The mean nearest-neighbour distance, ionisation energy and surface energy of 13 films that contain germanium are given below. These values come from calculations with PBE in GPAW 26.7.0.

| crystal | crystal structure | film | mean nearest-neighbour distance (Å) | ionisation energy (eV) | surface energy (J/m²) |
|---|---|---|---|---|---|
| GeTe(001) | Pnma | 4.3 Å | 2.79 | 4.6 | 0.133 |
| Ge2SnTeSe2(11-20) | P3m1 | 4.2 Å | 2.67 | 4.9 | 0.155 |
| Ge2BiSbTe5(010) | Cm | 9.2 Å | 2.82 | 4.6 | 0.170 |
| BaGeF6(11-20) | R-3m | 11.2 Å | 1.96 | 9.0 | 0.207 |
| Ge2SnTe2Se(11-20) | P3m1 | 6.3 Å | 2.67 | 4.9 | 0.315 |
| Ge3C(11-20) | P6_3mc | 3.7 Å | 2.03 | 4.2 | 0.318 |
| NaAlGe(100) | P4/nmm | 4.2 Å | 2.67 | 3.1 | 0.551 |
| ZrGeO4(100) | I-4m2 | 7.7 Å | 1.88 | 6.6 | 0.771 |
| GeO2(100) | rutile | 6.7 Å | 1.87 | 8.4 | 0.816 |
| PdRuGe2(100) | P2_1 | 9.8 Å | 2.53 | 4.4 | 0.873 |
| ZnGeO3(11-20) | R-3 | 7.6 Å | 1.88 | 7.2 | 1.021 |
| SiGeO4(100) | Cmmm | 9.2 Å | 1.79 | 7.8 | 1.106 |
| Ge2SnN4(010) | P2_1/m | 6.4 Å | 1.85 | 6.0 | 1.586 |

Compare any two crystals in the table. In most cases, the one with the larger mean nearest-neighbour distance has the lower surface energy. An exception to the trend: NaAlGe(100) has a larger mean nearest-neighbour distance than BaGeF6(11-20) (2.67 Å against 1.96 Å), but a higher surface energy (0.551 J/m² against 0.207 J/m²). The largest mean nearest-neighbour distance in the table belongs to Ge2BiSbTe5(010), at 2.82 Å. The smallest belongs to SiGeO4(100), at 1.79 Å.